Here we give the mean nearest-neighbour distance and density of 10 crystals of three elements. The values come from HSE06+D3 calculations in VASP 6.6.1. The calculations do not give the mean atomic mass. We obtain it from the formula.

| crystal | mean atomic mass (u) | mean nearest-neighbour distance (Å) | density (g/cm³) |
|---|---|---|---|
| ZrSn3Se8 (P2/m) | 89.93 | 2.686 | 5.61 |
| In2TeSe (Cm) | 109.05 | 2.696 | 5.41 |
| CuC2N3 (Cmcm) | 21.60 | 1.290 | 2.43 |
| NbBr2O (C2) | 67.18 | 2.205 | 4.77 |
| Zr3Se5S (R3) | 77.84 | 2.624 | 5.07 |
| ScSiSe3 (P-31m) | 61.99 | 2.363 | 4.13 |
| MgAsSe3 (R-3) | 67.23 | 2.392 | 4.42 |
| ZrMo2O8 (P-3m1) | 37.37 | 1.771 | 3.78 |
| BaPbO2 (Pmc2_1) | 94.13 | 2.400 | 7.96 |
| SbAs3Se6 (Pmc2_1) | 82.04 | 2.455 | 5.34 |

The mean atomic mass and the mean nearest-neighbour distance tend to rise together. A higher mean atomic mass usually comes with a larger mean nearest-neighbour distance. Among the departures from this tendency is BaPbO2. Its mean atomic mass of 94.13 u exceeds the 77.84 u of Zr3Se5S, whereas its mean nearest-neighbour distance (2.400 Å) is smaller than the 2.624 Å found for Zr3Se5S. The mean nearest-neighbour distance ranges from 1.290 Å for CuC2N3 to 2.696 Å for In2TeSe.